# The electron affinity, band gap and ionisation energy of films that contain rubidium

We computed the electron affinity, band gap and ionisation energy of 6 films that contain rubidium at the HSE06 level in the unnamed code, and the table gathers the values. Structural relaxation was carried out separately, with PBE, ahead of these calculations.

| crystal | crystal structure | film | electron affinity (eV) | band gap (eV) | ionisation energy (eV) |
|---|---|---|---|---|---|
| RbF(001) | rock salt | 11.5 Å | 0.570 | 6.491 | 7.1 |
| RbBH4(001) | – | 10 Å, H at the surface | 0.708 | 6.725 | 7.4 |
| Rb3B3H8F4(001) | – | 10 Å, F at the surface | 0.760 | 6.672 | 7.4 |
| RbTlSnF6(11-20) | P3m1 | 6.2 Å | 1.444 | 6.132 | 7.6 |
| RbBiO2(001) | C2/c | 12.6 Å | 1.889 | 3.103 | 5.0 |
| Rb3B3H8Cl4(001) | – | 10 Å, Cl at the surface | 2.217 | 2.415 | 4.6 |

The band gap is largest for RbBH4(001) (6.725 eV) and smallest for Rb3B3H8Cl4(001) (2.415 eV). Crystals with a larger electron affinity mostly show a smaller band gap, although not every pair need follow this.

The trend does not hold for RbBH4(001) and RbF(001). Although the electron affinity of RbBH4(001) is larger (0.708 eV versus 0.570 eV), its band gap (6.725 eV) is larger than that of RbF(001) (6.491 eV). The 3 crystals that contain fluorine have a mean band gap of 6.432 eV, compared with 4.081 eV for the rest.